We report here the density of states near the Fermi level and net spin moment per atom of 6 crystals that contain barium, each calculated with LDA (VWN) in FLEUR. All calculations were performed on structures relaxed beforehand with PBEsol.

| crystal | structure | DOS within 0.2 eV of the Fermi level (states/eV per atom) | net moment per atom (μB) |
|---|---|---|---|
| BaSrRu2O6 | Fm-3m | 0.8 | 0.200 |
| Ba2NbRuO6 | P4/mmm | 0.5 | 0.000 |
| Ba2RuSnO6 | Fm-3m | 0.5 | 0.207 |
| Ba2TiRuO6 | Fm-3m | 0.5 | 0.144 |
| BaYMn2O5 | P4/mmm | 0.4 | 0.821 |
| BaMn2As2 | I4/mmm | 0.4 | 0.000 |

Comparing the density of states near the Fermi level with the net spin moment per atom across the table reveals no clear trend.